## Overview of density and mean nearest-neighbour distance for crystals that contain gallium

For 8 crystals that contain gallium we calculated the density and mean nearest-neighbour distance with PBEsol in Quantum ESPRESSO, and the results are in the table below. The mean atomic mass column is taken from the formula rather than from the calculations.

| crystal | mean atomic mass (u) | density (g/cm³) | mean nearest-neighbour distance (Å) |
|---|---|---|---|
| AlGaF6 (R-3) | 26.34 | 3.82 | 1.8249 |
| LiGaPdF6 (P-31c) | 33.01 | 4.82 | 1.9462 |
| Ga3B2P4N (R3m) | 36.87 | 4.12 | 1.9981 |
| Ga5InN6 (R3) | 45.62 | 6.31 | 1.9619 |
| AlGa3In4N8 (P3m1) | 50.47 | 6.33 | 2.0089 |
| Ga3As2P (P3m1) | 65.00 | 4.95 | 2.4014 |
| AlGa2InAs4 (Amm2) | 72.62 | 5.01 | 2.4750 |
| AlGaIn4Sb2As4 (P3m1) | 91.60 | 5.36 | 2.5768 |

In terms of mean nearest-neighbour distance, AlGaF6 sits at the low end with 1.8249 Å and AlGaIn4Sb2As4 at the high end with 2.5768 Å. On the whole, the mean nearest-neighbour distance and the mean atomic mass go up together: a larger mean nearest-neighbour distance tends to come with a higher mean atomic mass. Ga3B2P4N and Ga5InN6 do not follow this. The mean nearest-neighbour distance of Ga3B2P4N is larger (1.9981 Å versus 1.9619 Å), but its mean atomic mass of 36.87 u is lower than the 45.62 u of Ga5InN6.